We calculated the electron affinity, band gap and ionisation energy of 7 films with (110) faces with PBEsol. The calculations were run in Quantum ESPRESSO, and the results are collected in the table below. Before these calculations, the structures had been relaxed with another method, r2SCAN.

| crystal | crystal structure | film | electron affinity (eV) | band gap (eV) | ionisation energy (eV) |
|---|---|---|---|---|---|
| SiO2(110) | C222_1 | 4.4 Å | 2.8 | 5.618 | 8.4 |
| NaH(110) | rock salt | 6.8 Å | 1.3 | 2.843 | 4.2 |
| BeS(110) | zinc blende | 10.3 Å | 3.7 | 2.793 | 6.5 |
| NaNO2(110) | Imm2 | 15.2 Å | 3.3 | 2.341 | 5.7 |
| SrC2(110) | I4/mmm | 5.8 Å | 2.8 | 1.863 | 4.6 |
| AlAs(110) | zinc blende | 8.1 Å | 4.3 | 1.125 | 5.4 |
| AlSb(110) | zinc blende | 11.0 Å | 4.3 | 0.544 | 4.9 |

Broadly, the band gap moves against the electron affinity: a larger electron affinity mostly goes with a smaller band gap. Compare BeS(110) with SrC2(110): the electron affinity of BeS(110) is larger (3.7 eV against 2.8 eV), while its band gap is larger (2.793 eV against 1.863 eV). This runs against the tendency. Of the crystals listed, SiO2(110) has the largest band gap, at 5.618 eV, and AlSb(110) has the smallest band gap, at 0.544 eV.